## Table of density of states near the Fermi level and defect formation energy for indium interstitials

The table below lists the density of states near the Fermi level and defect formation energy of 6 indium interstitials, calculated with r2SCAN in VASP.

\begin{tabular}{lrrrr}
\hline
crystal & crystal structure & defect & DOS within 0.4 eV of the Fermi level (states/eV per atom) & defect formation energy (eV) \\
\hline
Ga3InSb2As2 & Pmm2 & In interstitial, cell of 33 atoms & 0.18 & 2.74 \\
Sc6In2O & Fm-3m & In interstitial, cell of 37 atoms & 0.98 & 2.75 \\
In2Ir & antifluorite & In interstitial, cell of 25 atoms & 0.39 & 1.47 \\
Hf2InN & P6\_3/mmc & In interstitial, cell of 33 atoms & 0.33 & 5.23 \\
La4InTe3 & I4/mmm & In interstitial, cell of 33 atoms & 0.49 & 2.66 \\
InC & rock salt & In interstitial, cell of 33 atoms & 0.48 & 3.46 \\
\hline
\end{tabular}

In terms of defect formation energy, the extremes are the In interstitial in Hf2InN (5.23 eV) and the In interstitial in In2Ir (1.47 eV). There is no obvious connection between the density of states near the Fermi level and the defect formation energy of these crystals.